# Crystals of three elements: density of states near the Fermi level and net spin moment per atom

Listed: density of states near the Fermi level and net spin moment per atom of 7 crystals of three elements, computed with r2SCAN in the unnamed code. The crystal structures had been relaxed with a different method, PBEsol, before these calculations.

```
crystal	DOS within 0.2 eV of the Fermi level (states/eV per atom)	net moment per atom (μB)
FeCoPt2 (P4/mmm)	0.627	1.5
FeCoB (Ima2)	0.485	1.2
FeMoGe (P-62m)	0.652	0.9
Co2RhRu2 (R3m)	1.086	0.9
FeNiB (Ima2)	0.529	0.9
Co5Si3Ge2 (P4/mmm)	0.305	0.4
ThCo2Si2 (I4/mmm)	0.578	0.3
```

The net spin moment per atom ranges from 0.3 μB for ThCo2Si2 to 1.5 μB for FeCoPt2. No clear relation between the net spin moment per atom and the density of states near the Fermi level is seen in this table. The 4 crystals that contain iron have a mean net spin moment per atom of 1.1 μB, the others a mean of 0.5 μB.